The substitution energy and maximum gap near the Fermi level of point defects in crystals that contain zirconium

Here we turn to 10 point defects in crystals that contain zirconium. Their substitution energy and maximum gap near the Fermi level, as calculated with PBE+D3(BJ) in GPAW, are listed in the table that follows.

```
crystal     crystal structure                      defect  substitution energy (eV)  max. gap near the Fermi level (eV)
ZrSnSe3S                   Cm  Ta-doped, cell of 36 atoms                      1.84                                 0.3
ZrSnS4                  P-3m1  Se-doped, cell of 36 atoms                      0.32                                 0.8
ZrSnO4                  P-3m1  Cl-doped, cell of 24 atoms                      2.10                                 2.0
ZrHfSe2S2                  Pm  Br-doped, cell of 24 atoms                     −0.42                                 0.6
ZrPtS4                   P3m1  Bi-doped, cell of 24 atoms                      4.90                                 0.7
ZrSn2Se2S4               P3m1  Hf-doped, cell of 36 atoms                      0.02                                 0.5
ZrNCl                    R-3m  Br-doped, cell of 24 atoms                      0.36                                 1.7
ZrS2                CdI2 type  Se-doped, cell of 27 atoms                      0.52                                 0.6
Zr2HfSeS5                P3m1  Br-doped, cell of 36 atoms                     −0.53                                 0.5
ZrSn2Se5S                P3m1  In-doped, cell of 36 atoms                      0.48                                 0.3
```

The 5 crystals that contain selenium have a mean maximum gap near the Fermi level of 0.4 eV, while the remaining ones average 1.2 eV. The maximum gap near the Fermi level does not appear to follow the substitution energy in any clear way across this table.

The defect energies are for neutral defects, with atoms exchanged with the pure elements.